### Results for crystals that contain oxygen: maximum zone-centre phonon frequency without LO shift and band gap

For 7 crystals that contain oxygen, the maximum zone-centre phonon frequency without LO shift and band gap were computed at the rev-vdW-DF2 level with VASP 6.6.1. The table gives the results.

\begin{tabular}{lrr}
\hline
crystal & max. phonon at Γ, no LO shift (cm⁻¹) & band gap (eV) \\
\hline
SnPbO3 (P4mm) & 635 & 1.073 \\
SnSO (P3m1) & 380 & 0.164 \\
TiPbCO (P3m1) & 574 & 0.000 \\
PtSO (P3m1) & 433 & 0.590 \\
In2Ge2O5 (P-3m1) & 478 & 0.313 \\
AlGaO3 (R3m) & 716 & 1.930 \\
WMo3O12 (Cm) & 1008 & 1.546 \\
\hline
\end{tabular}

At the top of the band gap range stands AlGaO3 with 1.930 eV. At the bottom stands TiPbCO with 0.000 eV. In most pairs of crystals, the one with the larger band gap also has the higher maximum zone-centre phonon frequency without LO shift. An exception appears between PtSO (band gap 0.590 eV, maximum zone-centre phonon frequency without LO shift 433 cm⁻¹) and TiPbCO (band gap 0.000 eV, maximum zone-centre phonon frequency without LO shift 574 cm⁻¹). The band gap is larger for PtSO, but its maximum zone-centre phonon frequency without LO shift is lower.